Calculations with PBE+D3(BJ) in Quantum ESPRESSO 7.5 yielded the energy above the bulk and band gap of 14 sheets that contain indium, which are listed below.

| crystal | form | energy above the bulk (J/m²) | band gap (eV) |
|---|---|---|---|
| ZnIn2S4 | 2 layers | 0.7 | 0.00 |
| InBiPCl | single layer | 0.6 | 0.00 |
| In2Te3 | 3 layers | 0.6 | 0.00 |
| In3Te4 | 2 layers | 0.5 | 0.00 |
| InSb3Te3Se3 | single layer | 0.4 | 0.52 |
| InPN2 | 2 layers | 0.4 | 0.00 |
| InAuSe2 | 3 layers | 0.4 | 0.00 |
| In6Te3Se2S | 2 layers | 0.3 | 0.77 |
| In2S3 | 2 layers | 0.3 | 0.83 |
| GaInS2 | 4 layers | 0.3 | 0.81 |
| Ga3InSe4 | 2 layers | 0.3 | 1.26 |
| MgIn2Se4 | 2 layers | 0.3 | 0.59 |
| AlInCdS4 | single layer | 0.3 | 1.05 |
| LiInI2Br2 | single layer | 0.2 | 1.71 |

In general, a higher energy above the bulk is accompanied by a smaller band gap.